**Worked example: maximum shift of a host atom, density of states near the Fermi level and outward shift of the neighbours of silicon vacancies in crystals that contain silicon**

For this exercise, 12 silicon vacancies in crystals that contain silicon were calculated with r2SCAN in the unnamed code, and the table gives their maximum shift of a host atom, density of states near the Fermi level and outward shift of the neighbours.

```
crystal      crystal structure                                                           defect  max. shift of a host atom (Å)  DOS within 0.4 eV of the Fermi level (states/eV per atom)  mean outward shift of neighbours (Å)
Ti3NbSi4                  Pmmm             Si vacancy (next to 4 Si and 8 Ti), cell of 31 atoms                          0.311                                                       0.61                                −0.024
Ta5Si3                P6_3/mcm                                     Si vacancy, cell of 31 atoms                          0.281                                                       0.56                                 0.003
TiSi                      Pnma                                     Si vacancy, cell of 31 atoms                          0.120                                                       0.52                                −0.015
Hf4Ti3IrSi8                 Pm                       Si vacancy (site 6 of 8), cell of 31 atoms                          0.286                                                       0.41                                 0.031
TaW2Si6                   C2/m        Si vacancy (next to 5 Si, 3 Ta and 2 W), cell of 26 atoms                          0.087                                                       0.32                                 0.015
ZrTi3Si8                  Amm2       Si vacancy (next to 6 Si, 4 Ti and 2 Zr), cell of 35 atoms                          0.215                                                       0.29                                −0.031
Ta2W3Si5Ge5                 Cm  Si vacancy (next to 1 Ge, 4 Si, 4 Ta and 1 W), cell of 44 atoms                          0.094                                                       0.28                                 0.011
Pd2Si                     Pnma                                     Si vacancy, cell of 23 atoms                          0.227                                                       0.27                                 0.011
Co3Ni2Si10                R-3m                       Si vacancy (site 2 of 5), cell of 44 atoms                          0.112                                                       0.23                                −0.016
PtSi                      Pnma                                     Si vacancy, cell of 31 atoms                          0.161                                                       0.22                                −0.001
TaSi5C6                   P3m1                       Si vacancy (site 2 of 5), cell of 47 atoms                          0.248                                                       0.19                                 0.217
Si5Sn2                     R3m                      Si vacancy (site 1 of 10), cell of 41 atoms                          0.367                                                       0.16                                −0.357
```

Looking down the density of states near the Fermi level column, the largest value belongs to the Si vacancy in Ti3NbSi4 (0.61 states/eV per atom) and the smallest to the Si vacancy in Si5Sn2 (0.16 states/eV per atom). In this table, the density of states near the Fermi level and the maximum shift of a host atom show no clear relation. If we separate the 4 crystals that contain titanium from the rest, the mean density of states near the Fermi level is 0.46 states/eV per atom for the first group and 0.28 states/eV per atom for the second.